Crystals of space group Cm that contain sulfur: mean nearest-neighbour distance and formation energy

Calculations with LDA in CP2K 2026.2 gave the mean nearest-neighbour distance and formation energy of the 10 crystals of space group Cm that contain sulfur listed here.

| crystal | mean nearest-neighbour distance (Å) | formation energy (eV/atom) |
|---|---|---|
| GeTe3S | 2.6776 | 0.015 |
| Hg2SeS | 2.5548 | −0.228 |
| Co3Ni3Sn4TeS3 | 2.2984 | −0.283 |
| Co3Ni3Sn4S4 | 2.2720 | −0.427 |
| TiSn3Te3SeS4 | 2.5762 | −0.491 |
| TiSn3Te2Se2S4 | 2.5547 | −0.524 |
| Ga4TeSe2S | 2.4232 | −0.530 |
| Mg2CdHg2Te3S2 | 2.6054 | −0.557 |
| Cd2SeS | 2.5416 | −0.593 |
| Zn2SeS | 2.3330 | −0.801 |

The largest mean nearest-neighbour distance was calculated for GeTe3S, at 2.6776 Å, and the smallest mean nearest-neighbour distance for Co3Ni3Sn4S4, at 2.2720 Å. Sorting the crystals by mean nearest-neighbour distance left their values of formation energy without any clear pattern. The series Zn2SeS 2.3330 Å, Cd2SeS 2.5416 Å, Hg2SeS 2.5548 Å showed the mean nearest-neighbour distance increasing steadily as one element moved down its group. With a mean nearest-neighbour distance of 2.5548 Å, Hg2SeS was close to Cd2SeS (2.5416 Å), but its formation energy of −0.228 eV/atom differed clearly from the −0.593 eV/atom of Cd2SeS.